# Survey of mean nearest-neighbour distance, maximum atomic spin moment and formation energy across crystals of three elements

We consider 10 crystals of three elements. Their mean nearest-neighbour distance, maximum atomic spin moment and formation energy were computed in VASP 6.6.1 at the PBEsol level and are listed below.

```
crystal            mean nearest-neighbour distance (Å)  max. spin moment of an atom (μB)  formation energy (eV/atom)
MgCr4O8 (R-3m)                                    1.95                               2.6                      -2.036
ScCoO3 (P4mm)                                     1.90                               1.5                      -1.970
Mg2Co3O5 (I-4m2)                                  1.92                               2.3                      -1.459
MnPb2O4 (I4/mmm)                                  2.10                               2.5                      -1.393
CeIr3B2 (P6/mmm)                                  2.37                               0.5                      -0.667
MnFeRh2 (P4/mmm)                                  2.56                               3.3                      -0.036
Co2PtRh (R-3m)                                    2.58                               1.9                       0.043
TiCuBi (P6_3/mmc)                                 2.74                               0.6                       0.056
Fe2CoRu (P4/mmm)                                  2.45                               2.5                       0.126
CaMg9Fe2 (P6/mmm)                                 2.82                               2.4                       0.168
```

Among these crystals, the mean nearest-neighbour distance of CaMg9Fe2 is largest, namely 2.82 Å. That of ScCoO3 is smallest, namely 1.90 Å. The mean nearest-neighbour distance and the formation energy tend to rise together. Where the mean nearest-neighbour distance is larger, the formation energy is mostly higher too. Co2PtRh is an exception. Its mean nearest-neighbour distance is larger than that of Fe2CoRu (2.58 Å against 2.45 Å). Yet its formation energy, 0.043 eV/atom, is lower than that of Fe2CoRu, 0.126 eV/atom.